# Crystals that contain tantalum: calculated minimum direct gap, volume per atom and density

Table 1 gives calculated values of minimum direct gap, volume per atom and density for 6 crystals that contain tantalum. The calculations used PBE and were run in the unnamed code. The column of mean atomic masses is derived from the formulas, not from the calculations.

```
crystal            minimum direct gap (eV)  volume per atom (Å³)  density (g/cm³)  mean atomic mass (u)
TaVO5 (Pmn2_1)                       1.874                  13.3              5.6                 44.56
TaAlO4 (P-4m2)                       3.039                  10.1              7.5                 45.32
TaBi2PO8 (Cm)                        3.163                  12.6              8.3                 63.16
LaTa2AgO7 (I-4m2)                    1.601                  15.2              7.2                 65.52
TaAgS3 (R3c)                         1.045                  20.7              6.2                 77.00
YTaPb2O6 (Amm2)                      3.157                  16.2              8.0                 78.03
```

At 20.7 Å³, the volume per atom of TaAgS3 is the largest in the set. At 10.1 Å³, that of TaAlO4 is the smallest. In most cases, a higher mean atomic mass goes with a larger volume per atom. A counterexample is found in TaAlO4 and TaVO5. With 45.32 u against 44.56 u, TaAlO4 has the higher mean atomic mass. With 10.1 Å³ against 13.3 Å³, its volume per atom is still smaller than that of TaVO5. A similar mean atomic mass does not imply a similar volume per atom. TaAgS3 and YTaPb2O6 have mean atomic masses of 77.00 u and 78.03 u but volumes per atom of 20.7 Å³ and 16.2 Å³.